The table lists the change in volume per atom, maximum gap near the Fermi level and distance to the site's neighbours of 10 point defects in crystals that contain zinc, as calculated with PBEsol in VASP 6.6.1.

```
crystal	crystal structure	defect	change in volume (%)	max. gap near the Fermi level (eV)	mean distance to neighbours (Å)
ZnS	R3m	6.67% B	-2.33	1.90	1.966
MgZn2In2O6	R3m	5.56% N	-0.41	0.90	2.032
MgZn2CdO4	Pm	25% In	4.82	0.50	2.094
Mg4Zn3O7	R-3m	11.1% In	2.97	1.70	2.212
ZnCdTe2	P3m1	B-doped, +1.5% biaxial strain in the (0001) plane, cell of 36 atoms	-1.02	0.45	2.392
ZnSe	wurtzite	16.7% Cu, +2% biaxial strain in the (0001) plane	-0.83	0.97	2.405
Zn2SeS	P3m1	11.1% As, +3% biaxial strain in the (0001) plane	0.32	1.14	2.408
LiZnSb	half-Heusler	Si-doped, cell of 24 atoms	-3.19	0.55	2.539
Zn4Te3Se	Amm2	6.25% Ga	1.13	0.50	2.693
Zn2TeS	P3m1	I-doped, cell of 32 atoms	1.34	0.48	2.797
```

No clear relation between maximum gap near the Fermi level and change in volume per atom is seen in this table. Among the listed crystals, 3 contain oxygen. Their mean change in volume per atom is 2.46 %, against -0.65 % for the others.